### Crystals of space group P-4m2 and their calculated band gap and lattice parameter a

Calculations with GPAW at the WC level yielded the band gap and lattice parameter a reported below for 12 crystals of space group P-4m2.

| crystal | band gap (eV) | a (Å) |
|---|---|---|
| Si7Sn | 0.190 | 3.9324 |
| Si7C | 0.000 | 3.6449 |
| Hg2SeS | 0.000 | 4.2610 |
| SiGe2Sn | 0.000 | 4.1213 |
| ScAl2Ga3N6 | 2.291 | 3.2176 |
| AlIn3P4 | 1.056 | 4.0797 |
| SiSnC2 | 1.066 | 3.3050 |
| KInSe2 | 0.809 | 4.1894 |
| SiGeSn2C4 | 1.159 | 3.3473 |
| Zn2SeS | 1.524 | 3.8854 |
| AlGaBi2 | 0.000 | 4.4991 |
| Si7Ge | 0.421 | 3.8655 |

A smaller band gap is mostly found in crystals whose lattice parameter a is larger. Not all pairs follow the trend. For KInSe2, the lattice parameter a is larger than for Si7C (4.1894 Å against 3.6449 Å), while the band gap of KInSe2 (0.809 eV) is larger than that of Si7C (0.000 eV). SiGe2Sn and AlIn3P4 are almost equal in lattice parameter a, at 4.1213 Å and 4.0797 Å, but their band gaps of 0.000 eV and 1.056 eV are clearly distinct.